We calculate the surface energy and density of states near the Fermi level of 8 films that contain cobalt with r2SCAN, using the unnamed plane-wave code, and collect the results below.

| crystal | crystal structure | film | surface energy (J/m²) | DOS within 0.2 eV of the Fermi level (states/eV per atom) |
|---|---|---|---|---|
| CoS(10-10) | NiAs type | 5.7 Å | 0.62 | 0.960 |
| AlCo(001) | P2_13 | 11.5 Å | 2.42 | 0.917 |
| TiCo2Hg(110) | Heusler | 6.4 Å | 1.83 | 0.826 |
| CoIrSiGe(100) | P2_1 | 9.2 Å | 1.63 | 0.688 |
| Al2CoRu(110) | Heusler | 6.2 Å | 2.51 | 0.666 |
| FeCo(110) | CsCl type | 10.0 Å | 2.69 | 0.415 |
| Al3CoRhRu(010) | Amm2 | 10.3 Å | 2.46 | 0.404 |
| Fe2Co3Ge(10-10) | P-3m1 | 10.3 Å | 2.43 | 0.350 |

The density of states near the Fermi level ranges from 0.350 states/eV per atom for Fe2Co3Ge(10-10) up to 0.960 states/eV per atom for CoS(10-10). Crystals with a higher surface energy mostly have a lower density of states near the Fermi level. The trend fails for AlCo(001) against CoIrSiGe(100): AlCo(001) leads in surface energy (2.42 J/m² against 1.63 J/m²), but its density of states near the Fermi level is higher (0.917 states/eV per atom against 0.688 states/eV per atom). Similar surface energies, 2.42 J/m² for AlCo(001) and 2.43 J/m² for Fe2Co3Ge(10-10), go with distinct densities of states near the Fermi level, 0.917 states/eV per atom and 0.350 states/eV per atom.